Density, formation energy and Fermi velocity of crystals of three elements

For 20 crystals of three elements, we calculated the density, formation energy and Fermi velocity with revPBE, using VASP 6.6.1. The results are collected in the table below.

| crystal | density (g/cm³) | formation energy (eV/atom) | mean Fermi velocity (×10⁵ m/s) |
|---|---|---|---|
| WMoC (P3m1) | 12.669 | -0.0614 | 6.151 |
| TaCo2Rh (P4/mmm) | 12.677 | -0.3238 | 2.929 |
| TiRe2Mo (Heusler) | 13.935 | -0.2850 | 4.061 |
| V2SiC (R-3m) | 5.014 | -0.4488 | 2.757 |
| GaAuMo2 (P4/mmm) | 11.813 | 0.1676 | 3.923 |
| GaAuRu2 (P4/mmm) | 12.848 | 0.1453 | 3.083 |
| TiCr2Mo (Heusler) | 7.434 | 0.0036 | 4.081 |
| TiCo2Mo (Heusler) | 7.939 | -0.0837 | 3.168 |
| WSiGe (I4mm) | 10.718 | -0.0738 | 4.682 |
| HfAgS2 (R3m) | 7.228 | -0.8520 | 4.639 |
| ZrAgS2 (R3m) | 5.417 | -0.8933 | 4.444 |
| W2SiC (R-3m) | 13.006 | 0.1059 | 4.867 |
| HfMoC (P3m1) | 11.047 | -0.4667 | 2.074 |
| TiMn2Mo (Heusler) | 7.916 | -0.1979 | 3.449 |
| Ni2BrN (P3m1) | 5.857 | 0.3569 | 2.104 |
| Nb2SiC (R-3m) | 6.443 | -0.4010 | 4.439 |
| TaCo2Ir (P4/mmm) | 15.319 | -0.3807 | 2.983 |
| TiAgS2 (R3m) | 4.986 | -0.7556 | 3.289 |
| Ta2SiC (R-3m) | 11.664 | -0.3789 | 5.057 |
| GaAuRe2 (P4/mmm) | 17.180 | 0.5211 | 4.446 |

No systematic connection between the density and the Fermi velocity is apparent in these results. Of all entries, WMoC shows the highest Fermi velocity and HfMoC the lowest, at 6.151 ×10⁵ m/s and 2.074 ×10⁵ m/s respectively. Although the density of WMoC (12.669 g/cm³) is close to that of TaCo2Rh (12.677 g/cm³), their Fermi velocities differ clearly, at 6.151 ×10⁵ m/s and 2.929 ×10⁵ m/s. For V2SiC 2.757 ×10⁵ m/s, Nb2SiC 4.439 ×10⁵ m/s, Ta2SiC 5.057 ×10⁵ m/s, which varies one element down a group of the periodic table, each step raises the Fermi velocity. Because revPBE usually gives volumes slightly larger than measured, the densities it gives are usually slightly too low.